For 8 films with (010) faces, surface energy and mean nearest-neighbour distance were calculated with MACE-MPA-0 in MACE and are tabulated below.

| crystal | crystal structure | film | surface energy (J/m²) | mean nearest-neighbour distance (Å) |
|---|---|---|---|---|
| PdPt5Ge3(010) | Amm2 | 5.8 Å | 1.242 | 2.505 |
| Sc5InN6(010) | Cmmm | 6.8 Å | 1.376 | 2.200 |
| TiTaAl3Co(010) | Amm2 | 3.7 Å | 1.714 | 2.485 |
| PtOsO4(010) | Cmmm | 9.7 Å | 0.754 | 1.978 |
| Mo2C(010) | Pbcn | 12.1 Å | 2.949 | 2.082 |
| CrIn2TeO8(010) | Cmmm | 6.9 Å | 0.403 | 1.988 |
| YZrPt2(010) | Amm2 | 7.0 Å | 1.275 | 2.734 |
| YScN2(010) | C2/m | 6.7 Å | 1.955 | 2.134 |

No clear trend links the surface energy to the mean nearest-neighbour distance for these crystals.